### Results for point defects in crystals that contain zinc: maximum atomic spin moment and maximum gap near the Fermi level

The table gives maximum atomic spin moment and maximum gap near the Fermi level for 8 point defects in crystals that contain zinc, calculated with HSE06 in VASP. Crystal structures were relaxed with PBE before these calculations.

```
crystal,crystal structure,defect,max. spin moment of an atom (μB),max. gap near the Fermi level (eV)
MgZnSeS,P3m1,25% Fe,3.6,0.4
MgZnO2,R-3m,"N-doped, cell of 28 atoms",0.5,2.2
MgZn3O4,P3m1,"Mg vacancy, cell of 31 atoms",0.5,1.9
MgZn2CdO4,P3m1,"N-doped, cell of 32 atoms",0.5,1.1
Zn2CdS3,P3m1,3.7% As,0.3,1.6
ZnGa2Se4,I-4,"10% Ge, +3% biaxial strain in the (001) plane",0.1,1.2
ZnCdTeSe,P3m1,"Cd-on-Te antisite, cell of 36 atoms",0.1,1.2
ZnCdTe2,P-4m2,"Sb-doped, cell of 32 atoms",0.0,1.3
```

MgZnSeS with 25% Fe has the largest maximum atomic spin moment in the table, at 3.6 μB, and Sb-doped ZnCdTe2 the smallest, at 0.0 μB. No clear pattern links the maximum gap near the Fermi level to the maximum atomic spin moment among these crystals.